Computed distance to the site's neighbours and change in volume per atom of point defects in crystals that contain zirconium

The table lists the distance to the site's neighbours and change in volume per atom of 11 point defects in crystals that contain zirconium, which we calculate with MACE-MPA-0 in MACE.

| crystal | crystal structure | defect | mean distance to neighbours (Å) | change in volume (%) |
|---|---|---|---|---|
| ZrCoBi | half-Heusler | 12.5% Fe | 2.66 | 0.0 |
| Zr4CN3 | Cmmm | S-doped, cell of 32 atoms | 2.48 | 2.6 |
| Zr3Ti4NbN8 | Pm | 12.5% S | 2.48 | 6.2 |
| ZrTiPb2O6 | P4mm | Bi-doped, cell of 40 atoms | 2.32 | -0.2 |
| Zr2CN | R-3m | Nb-doped, cell of 28 atoms | 2.29 | -0.9 |
| Zr4HfTiN6 | Cm | C-doped, cell of 36 atoms | 2.29 | 0.4 |
| ZrTa4C5 | I4/m | N-doped, cell of 30 atoms | 2.29 | -0.2 |
| ZrTa2C3 | C2/m | 12.5% W | 2.25 | -0.6 |
| ZrTiNi2O6 | R3 | Li-doped, cell of 40 atoms | 2.21 | 0.1 |
| BaZrO3 | cubic perovskite | 16.7% N | 2.15 | 1.1 |
| ZrHfSi2O8 | I-4m2 | 12.5% Al | 1.75 | 0.8 |

At 6.2 %, the change in volume per atom of Zr3Ti4NbN8 with 12.5% S exceeds that of every other crystal here, and at -0.9 %, the change in volume per atom of Nb-doped Zr2CN falls below all the rest. The change in volume per atom does not follow the distance to the site's neighbours in any clear way here. Averaged over the 4 crystals that contain nitrogen, the change in volume per atom comes to 2.1 %, against 0.1 % for the rest.